Crystals of space group Pm: mean nearest-neighbour distances

Calculations with PBEsol in VASP give the mean nearest-neighbour distances of the 9 crystals of space group Pm listed in the table below. The mean atomic mass in the table is not a result of the calculations. It follows directly from the formula.

```
crystal,mean atomic mass (u),mean nearest-neighbour distance (Å)
GaTlTeSe,120.2,2.704
Ca4ClF7,27.4,2.287
ZrCoSiGe,62.7,2.422
Si5Ge4Sn3C4,52.2,2.106
Mg2Hg2Te3Se,113.9,2.703
Sc3AlGa4As8,65.0,2.484
NiPd3Ge4,83.6,2.437
Hf2TiSnC2O2,72.4,2.098
Be2Si2As3P,41.2,2.237
```

A higher mean atomic mass mostly goes together with a larger mean nearest-neighbour distance in this table, although some crystals depart from this. Exceptions exist, and Hf2TiSnC2O2 and Ca4ClF7 provide one. Although Hf2TiSnC2O2 has the higher mean atomic mass of the two, 72.4 u against 27.4 u, its mean nearest-neighbour distance of 2.098 Å is smaller than that of Ca4ClF7, 2.287 Å. The mean nearest-neighbour distance spans a range from 2.098 Å for Hf2TiSnC2O2 up to 2.704 Å for GaTlTeSe.

Calculations of this kind do not show whether all of these crystals can be made, and some of them exist only on paper.